Effective electron mass and maximum zone-centre phonon frequency without LO shift, crystals that contain phosphorus

12 crystals that contain phosphorus. Columns: effective electron mass and maximum zone-centre phonon frequency without LO shift. Values calculated with PBEsol, run in Quantum ESPRESSO.

| crystal | structure | electron mass (mₑ) | max. phonon at Γ, no LO shift (cm⁻¹) |
|---|---|---|---|
| SrPH | R3m | 0.372 | 2095.0 |
| Sr2AuP | Heusler | 0.132 | 156.3 |
| ZnInPS | R3m | 0.109 | 344.2 |
| SiP2O7 | P6_3/m | 0.541 | 1279.4 |
| Al2SbP | R3m | 0.158 | 415.2 |
| HfPN3 | Amm2 | 0.519 | 1100.7 |
| MgP2O6 | P4_2/mnm | 0.486 | 979.0 |
| Rb2BaMgP2O8 | P-3m1 | 0.423 | 1091.3 |
| Al2GaP2N | Imm2 | 0.210 | 524.9 |
| Ga2InAsP2 | I-4m2 | 0.059 | 345.6 |
| Mg3P2 | Pn-3m | 0.306 | 377.3 |
| CaZn2P2 | P-3m1 | 0.325 | 299.0 |

Range of maximum zone-centre phonon frequency without LO shift: from 156.3 cm⁻¹ for Sr2AuP to 2095.0 cm⁻¹ for SrPH. In most rows a higher maximum zone-centre phonon frequency without LO shift goes with a larger effective electron mass.

Exception: Al2SbP has the higher maximum zone-centre phonon frequency without LO shift (415.2 cm⁻¹ vs 299.0 cm⁻¹ for CaZn2P2), but its effective electron mass is smaller (0.158 mₑ vs 0.325 mₑ). Another exception: the maximum zone-centre phonon frequency without LO shift of SrPH is higher than that of HfPN3 (2095.0 cm⁻¹ vs. 1100.7 cm⁻¹), yet the effective electron mass of SrPH is smaller (0.372 mₑ vs. 0.519 mₑ).